**Results on elastic constant C44, Debye temperature and Grüneisen parameter for crystals that contain oxygen**

The following table gives calculated values for 9 crystals that contain oxygen. The elastic constant C44, Debye temperature and Grüneisen parameter were computed with PET-OMAD-S, and all runs were performed with UPET 0.3.1.

```
crystal      structure  C44 (GPa)  elastic Debye temperature (K)  Grüneisen parameter at 300 K
Na2O      antifluorite       23.5                            479                          1.42
Ba2WMoO8           I-4       26.6                            271                          1.23
GaAuO2        P6_3/mmc       34.0                            355                          1.40
LiRhO2            R-3m       35.2                            438                          1.37
CdTiO3             R-3       36.2                            427                          1.41
SrSb2O6          P-31m       37.8                            391                          0.62
MgO           wurtzite       58.5                            562                          0.59
LaOF              R-3m       62.3                            481                          1.84
Sc3AlO           Pm-3m       70.2                            562                          1.62
```

The table shows a tendency for elastic constant C44 and Debye temperature to increase together, though not without exceptions. This does not hold for SrSb2O6 and Na2O. The elastic constant C44 is 37.8 GPa for SrSb2O6 and 23.5 GPa for Na2O, while the Debye temperature is 391 K and 479 K, so the Debye temperature of SrSb2O6 is lower. The highest elastic constant C44 in the table belongs to Sc3AlO (70.2 GPa), the lowest to Na2O (23.5 GPa).